Minimum direct gap and mean nearest-neighbour distance calculated for single layers

Using VASP 6.6.1 with r2SCAN+D4, we calculated the minimum direct gap and mean nearest-neighbour distance of 9 single layers. The table summarizes the values.

| crystal | minimum direct gap (eV) | mean nearest-neighbour distance (Å) |
|---|---|---|
| Sb2AsPO8 | 4.214 | 1.676 |
| Sb2AsPS8 | 1.443 | 2.156 |
| GaSe | 2.628 | 2.447 |
| AlSe | 3.033 | 2.448 |
| Sb2S3 | 1.168 | 2.702 |
| BiSbS3 | 1.450 | 2.732 |
| InTe | 2.002 | 2.817 |
| Sb2Se3 | 1.042 | 2.828 |
| Sb2Te3 | 1.070 | 3.029 |

At the upper end of the minimum direct gap values is Sb2AsPO8, with 4.214 eV. At the lower end is Sb2Se3, with 1.042 eV. In most cases, a larger mean nearest-neighbour distance goes together with a smaller minimum direct gap. Compare AlSe and Sb2AsPS8: the mean nearest-neighbour distance is larger for AlSe (2.448 Å as opposed to 2.156 Å), yet the minimum direct gap of AlSe is larger, at 3.033 eV against 1.443 eV. The mean minimum direct gap is 1.354 eV for the 3 crystals that contain sulfur, and 2.332 eV for all the others.